Data for crystals of four elements: calculated minimum direct gap and density

We calculated the minimum direct gap and density of 9 crystals of four elements with rSCAN. The calculations were run in VASP, and the results are collected in the table below. The mean atomic mass is given from the formula of each crystal. No calculation of the structure enters it.

| crystal | structure | mean atomic mass (u) | minimum direct gap (eV) | density (g/cm³) |
|---|---|---|---|---|
| ScAl2InN4 | P2/m | 34 | 2.32 | 5.5 |
| Sc2InBN4 | I-4m2 | 34 | 1.04 | 5.1 |
| KAlSnO4 | P31c | 36 | 3.34 | 3.4 |
| Y2ScInN4 | P2/m | 49 | 1.19 | 6.1 |
| BaSrZr2O6 | Imm2 | 50 | 4.09 | 5.8 |
| YScTa2O8 | P2 | 52 | 4.70 | 7.1 |
| Rb2NbBiO6 | Fm-3m | 57 | 0.48 | 6.7 |
| TaMnAlCo | F-43m | 80 | 0.51 | 10.4 |
| HfSnPb2O6 | P4mm | 81 | 3.08 | 9.7 |

For these crystals the density and the minimum direct gap appear unrelated, at least in any way that is clear from the table. For the 5 crystals that contain oxygen, the mean minimum direct gap comes to 3.14 eV. The remaining crystals give a mean of 1.26 eV.